This table lists the change in volume per atom, distance to the site's neighbours and density of states near the Fermi level of 11 point defects in crystals that contain lithium. All values were calculated with PBE in GPAW.

| crystal | crystal structure | defect | change in volume (%) | mean distance to neighbours (Å) | DOS within 0.4 eV of the Fermi level (states/eV per atom) |
|---|---|---|---|---|---|
| LiCu2P2 | I4/mmm | 10% S | 1.24 | 2.4184 | 0.20 |
| NaLiMn2S4 | Pmm2 | 12.5% As | 1.49 | 2.4682 | 0.27 |
| LiGa4Ru | P4/mmm | Mn-doped, cell of 24 atoms | -1.04 | 2.5947 | 0.37 |
| Li3Au | Fm-3m | Ni-doped, cell of 32 atoms | -1.42 | 2.6615 | 0.35 |
| LiAg2 | P-3m1 | Ga-doped, cell of 27 atoms | 0.00 | 2.8374 | 0.27 |
| Li9Al4 | C2/m | Zn-doped, cell of 26 atoms | -0.59 | 2.9413 | 0.29 |
| Li2AgSn | F-43m | Mg-doped, cell of 32 atoms | 1.23 | 2.9429 | 0.26 |
| Li2CdSiGe2 | R3m | Zn-doped, cell of 24 atoms | 1.26 | 2.9542 | 0.24 |
| Li3Al2 | R-3m | Pb-doped, cell of 35 atoms | 1.98 | 3.0299 | 0.19 |
| CaLiCu4 | Cmmm | 16.7% Zr, +0.5% biaxial strain in the (100) plane | -0.59 | 3.1407 | 0.46 |
| LiSc2Ga2 | P4/mbm | Hf-doped, cell of 30 atoms | -0.67 | 3.1977 | 0.72 |

- Hf-doped LiSc2Ga2 has the highest density of states near the Fermi level in the table, at 0.72 states/eV per atom. The lowest density of states near the Fermi level belongs to Pb-doped Li3Al2, at 0.19 states/eV per atom.
- As a rule, the change in volume per atom is smaller where the density of states near the Fermi level is higher. This is a tendency, not a strict law.
- NaLiMn2S4 with 12.5% As and LiCu2P2 with 10% S are an example where the tendency fails: the density of states near the Fermi level of NaLiMn2S4 with 12.5% As is higher (0.27 states/eV per atom against 0.20 states/eV per atom), and still its change in volume per atom, 1.49 %, is larger than the 1.24 % found for LiCu2P2 with 10% S.
- Likewise, the density of states near the Fermi level of CaLiCu4 with 16.7% Zr (0.46 states/eV per atom) is higher than the density of states near the Fermi level of Ni-doped Li3Au (0.35 states/eV per atom), whereas the change in volume per atom of CaLiCu4 with 16.7% Zr (-0.59 %) is larger than that of Ni-doped Li3Au (-1.42 %).